## Computed effective hole mass, shear modulus, Poisson's ratio and longitudinal speed of sound for crystals that contain titanium

Listed here are 7 crystals that contain titanium together with their effective hole mass, shear modulus, Poisson's ratio and longitudinal speed of sound. All values were obtained from r2SCAN calculations carried out in the unnamed code.

```
crystal,structure,hole mass (mₑ),shear modulus (GPa),Poisson's ratio,longitudinal speed of sound (km/s)
ZrTiPb2O6,P4/mmm,0.47,92.90,0.281,6.1
ZrTi3Ni4Ge4,P-43m,0.74,91.81,0.254,6.4
Ba2ZrTiO6,P4/mmm,1.35,107.76,0.237,7.2
BaSrZrTiO6,F-43m,1.24,104.71,0.250,7.4
TiO2,I4_1/amd,1.46,61.95,0.359,8.5
ZrTiAl4O10,Amm2,1.12,88.59,0.295,8.8
TiO2,P4_2/mnm,2.56,119.78,0.282,9.6
```

As a rule, though with some exceptions, the effective hole mass is larger for crystals whose longitudinal speed of sound is higher. The tendency does not hold for ZrTiAl4O10 and Ba2ZrTiO6: ZrTiAl4O10 has the higher longitudinal speed of sound of the two, 8.8 km/s against 7.2 km/s, but its effective hole mass, 1.12 mₑ, is smaller than that of Ba2ZrTiO6, 1.35 mₑ.